### Crystals that contain magnesium compared by density and minimum direct gap

Using LAK in VASP 6.6.1, density and minimum direct gap were calculated for 13 crystals that contain magnesium, and the table gives the results.

\begin{tabular}{lrrr}
\hline
crystal & structure & density (g/cm³) & minimum direct gap (eV) \\
\hline
K2MgH4 & I4/mmm & 1.6 & 4.51 \\
KMgAs & P4/nmm & 2.9 & 2.06 \\
MgBrF & P6\_3/mmc & 3.0 & 4.64 \\
MgScS2I & I-4m2 & 3.2 & 2.60 \\
MgSe & wurtzite & 3.2 & 3.73 \\
MgTi2O5 & Cmcm & 3.6 & 3.36 \\
MgTe & wurtzite & 3.6 & 3.22 \\
MgGeN2 & Pna2\_1 & 4.3 & 3.52 \\
Mg3ZnO4 & Pmmm & 4.4 & 4.49 \\
CsMgF3 & cubic perovskite & 4.8 & 7.98 \\
MgSnO3 & cubic perovskite & 5.0 & 2.86 \\
MgCd2TeO6 & Fm-3m & 6.6 & 0.78 \\
MgPb2TeO6 & Fm-3m & 8.4 & 3.49 \\
\hline
\end{tabular}

Of the crystals in the table, CsMgF3 has the largest minimum direct gap, 7.98 eV, and MgCd2TeO6 the smallest minimum direct gap, 0.78 eV. Across the table, the density and the minimum direct gap vary without a clear connection. A mean minimum direct gap of 2.50 eV belongs to the 3 crystals that contain tellurium. For the remaining crystals it is 3.98 eV.